The table below lists the minimum direct gap and mean nearest-neighbour distance of 6 films that contain lutetium, calculated with PBEsol in the unnamed code.

| crystal | crystal structure | film | minimum direct gap (eV) | mean nearest-neighbour distance (Å) |
|---|---|---|---|---|
| Lu2Tl5Bi3Te10(11-20) | – | 11 Å, Lu at the surface | 0.7 | 3.05 |
| Lu2Se3(010) | Immm | 8.3 Å | 1.4 | 2.71 |
| Lu4S5O(100) | C2 | 19.6 Å | 2.4 | 2.40 |
| Ba3Lu2O6(101) | I4/mmm | 12.6 Å | 2.7 | 2.23 |
| LaLuY2O6(11-20) | P3m1 | 7.4 Å | 2.9 | 2.18 |
| Lu2Si2O7(110) | C2/m | 5.3 Å | 3.6 | 1.73 |

Without exception, sorting the crystals by minimum direct gap gives the opposite order to sorting them by mean nearest-neighbour distance. The largest minimum direct gap belongs to Lu2Si2O7(110) (3.6 eV), the smallest to Lu2Tl5Bi3Te10(11-20) (0.7 eV).